# Films that contain aluminium: surface energy and mean nearest-neighbour distance

The following table gives the surface energy and mean nearest-neighbour distance for 8 films that contain aluminium. The values are results of PET-OMat-S calculations run in UPET.

| crystal | crystal structure | film | surface energy (J/m²) | mean nearest-neighbour distance (Å) |
|---|---|---|---|---|
| AlGa2As3(010) | Imm2 | 12.2 Å | 0.6 | 2.47 |
| Al5FeCu4(101) | P4/mmm | 8.6 Å | 1.6 | 2.51 |
| Al2InSb3(100) | I-4m2 | 11.1 Å | 0.5 | 2.72 |
| AlIn(101) | P4/mmm | 7.7 Å | 0.3 | 2.98 |
| HfAl(110) | Cmcm | 12.3 Å | 1.9 | 2.74 |
| GaAlP2(11-20) | P3m1 | 9.7 Å | 0.7 | 2.35 |
| Al2GaAs3(11-20) | P3m1 | 8.0 Å | 0.7 | 2.46 |
| TiAl(100) | P4/nmm | 9.8 Å | 1.6 | 2.75 |

Comparing the columns for surface energy and mean nearest-neighbour distance reveals no consistent trend.